We calculated the mean nearest-neighbour distance and density of 13 crystals of space group Pmm2 with WC. The calculations were run in SIESTA 5.4.2. The results are in the table. The mean atomic mass is fixed by the formula. The calculations do not change it.

```
crystal     mean nearest-neighbour distance (Å)  density (g/cm³)  mean atomic mass (u)
TiNbMo2Si4                               2.5987             6.24                    56
GaIn3Sb4                                 2.7555             5.56                   113
CsGaSO                                   2.2565             4.49                    63
TaWC2                                    2.2108            14.84                    97
GaIn3N4                                  2.0823             6.84                    59
TiNbW2Si4                                2.5989             8.67                    78
Lu2Ga3In3                                2.9850             9.06                   113
SiGe2C                                   2.0782             4.74                    46
ZrHf2NbO8                                2.0643             8.54                    56
GaIn3P4                                  2.4699             4.57                    67
GaIn3As4                                 2.5654             5.43                    89
GaAl3N4                                  1.9057             4.18                    26
ZrHf2VO8                                 2.0293             8.23                    52
```

Lu2Ga3In3 has the largest mean nearest-neighbour distance in the table, at 2.9850 Å. GaAl3N4 has the smallest mean nearest-neighbour distance, at 1.9057 Å. Crystals with a higher mean atomic mass mostly have a larger mean nearest-neighbour distance as well. This is a trend, not a strict rule. An exception is TaWC2. Its mean atomic mass is higher than that of TiNbMo2Si4, at 97 u against 56 u. Its mean nearest-neighbour distance is smaller, though, at 2.2108 Å against 2.5987 Å. We can follow one element down its group: GaIn3N4 2.0823 Å, GaIn3P4 2.4699 Å, GaIn3As4 2.5654 Å, GaIn3Sb4 2.7555 Å. The mean nearest-neighbour distance grows from each crystal to the next.